Films that contain bismuth: electron affinity and mean nearest-neighbour distance

Each row of the table is one of 7 films that contain bismuth. The columns give the electron affinity and mean nearest-neighbour distance. All entries were obtained with PBEsol in VASP 6.6.1.

| crystal | crystal structure | film | electron affinity (eV) | mean nearest-neighbour distance (Å) |
|---|---|---|---|---|
| La2BiSb(11-20) | R-3m | 4.6 Å | 3.2 | 3.082 |
| BiSbTe4(010) | C2/m | 4.6 Å | 3.6 | 2.811 |
| Ca4Bi2O(100) | I4/mmm | 4.7 Å | 2.6 | 2.638 |
| NaBiS2(11-20) | R-3m | 8.0 Å | 3.0 | 2.622 |
| Y2Ni2BiSb(11-20) | R3m | 8.9 Å | 3.5 | 2.622 |
| CdBiS2Br(010) | C2/m | 8.0 Å | 4.3 | 2.602 |
| AlBiO3(11-20) | R3c | 5.4 Å | 2.1 | 1.867 |

Sorted by electron affinity, the table starts with AlBiO3(11-20) at 2.1 eV. It ends with CdBiS2Br(010) at 4.3 eV. No clear tendency links the mean nearest-neighbour distance to the electron affinity here.